**Point defects in crystals that contain oxygen compared by maximum shift of a host atom, maximum atomic spin moment and defect formation energy**

Below are the maximum shift of a host atom, maximum atomic spin moment and defect formation energy of 11 point defects in crystals that contain oxygen. The values are results of PBE calculations carried out with the unnamed plane-wave code.

```
crystal    crystal structure                                      defect  max. shift of a host atom (Å)  max. spin moment of an atom (μB)  defect formation energy (eV)
Li2TaNbO6                 R3  Li vacancy (site 1 of 2), cell of 39 atoms                          0.212                             0.059                          5.40
Y2Si2O7                 C2/m            Y interstitial, cell of 34 atoms                          0.735                             0.066                          4.00
In4AsPO10                 P1  In vacancy (site 4 of 4), cell of 31 atoms                          1.123                             0.085                          4.74
Ba2LaTaO6                R-3                Ba vacancy, cell of 29 atoms                          0.218                             0.190                          8.04
ScAgO2              P6_3/mmc                Sc vacancy, cell of 31 atoms                          0.202                             0.313                         12.20
Al3InO6                   R3  Al vacancy (site 1 of 3), cell of 39 atoms                          0.440                             0.359                         11.21
InHO2                 Pmn2_1                 H vacancy, cell of 31 atoms                          0.059                             0.492                          2.79
Sc2O3                   C2/m  Sc vacancy (site 1 of 3), cell of 29 atoms                          0.297                             0.610                          3.95
Na2FeO4                 Cmcm  Na vacancy (6-fold site), cell of 27 atoms                          0.558                             1.072                          3.55
V2AlO4              I4_1/amd          Al-on-V antisite, cell of 28 atoms                          0.143                             1.881                         −1.39
CoO                     R-3m            F interstitial, cell of 29 atoms                          0.986                             2.306                         −0.10
```

There is a tendency for the maximum atomic spin moment to be smaller in crystals whose defect formation energy is higher. The Al vacancy in Al3InO6 has a higher defect formation energy than the Y interstitial in Y2Si2O7 (11.21 eV against 4.00 eV), but its maximum atomic spin moment is larger (0.359 μB against 0.066 μB). The same kind of exception occurs for the Sc vacancy in ScAgO2 and the Li vacancy in Li2TaNbO6. Although the Sc vacancy in ScAgO2 has the higher defect formation energy of the two (12.20 eV against 5.40 eV), its maximum atomic spin moment is larger: 0.313 μB against 0.059 μB.